**Density and bulk modulus for a set of crystals of space group Pm-3m**

We have now completed PBE calculations in VASP for 10 crystals of space group Pm-3m, and the table below gives the resulting density and bulk modulus for each of them.

```json
[
  {"crystal": "Co4N", "density (g/cm³)": 8.047, "bulk modulus (GPa)": 223.0},
  {"crystal": "SiGe3C4", "density (g/cm³)": 6.112, "bulk modulus (GPa)": 180.8},
  {"crystal": "Se", "density (g/cm³)": 5.778, "bulk modulus (GPa)": 70.7},
  {"crystal": "Sc3InN4", "density (g/cm³)": 5.313, "bulk modulus (GPa)": 188.3},
  {"crystal": "Si4GeSn3", "density (g/cm³)": 5.211, "bulk modulus (GPa)": 69.9},
  {"crystal": "La3InSi", "density (g/cm³)": 5.024, "bulk modulus (GPa)": 37.2},
  {"crystal": "Mg8SiGe3", "density (g/cm³)": 2.791, "bulk modulus (GPa)": 51.7},
  {"crystal": "Mg8Si3Ge", "density (g/cm³)": 2.255, "bulk modulus (GPa)": 53.6},
  {"crystal": "K8Se3S", "density (g/cm³)": 2.132, "bulk modulus (GPa)": 16.4},
  {"crystal": "Ca3SiS", "density (g/cm³)": 2.085, "bulk modulus (GPa)": 40.8}
]
```

The density ranges from 2.085 g/cm³ for Ca3SiS up to 8.047 g/cm³ for Co4N. As the bulk modulus becomes higher, the density generally becomes higher as well, though a few crystals may depart from this pattern. This tendency does not hold everywhere. Mg8Si3Ge has a higher bulk modulus than La3InSi (53.6 GPa against 37.2 GPa), yet its density of 2.255 g/cm³ is lower than the 5.024 g/cm³ of La3InSi. Volumes calculated with PBE tend to be a little larger than measured ones, which makes the resulting densities slightly too low.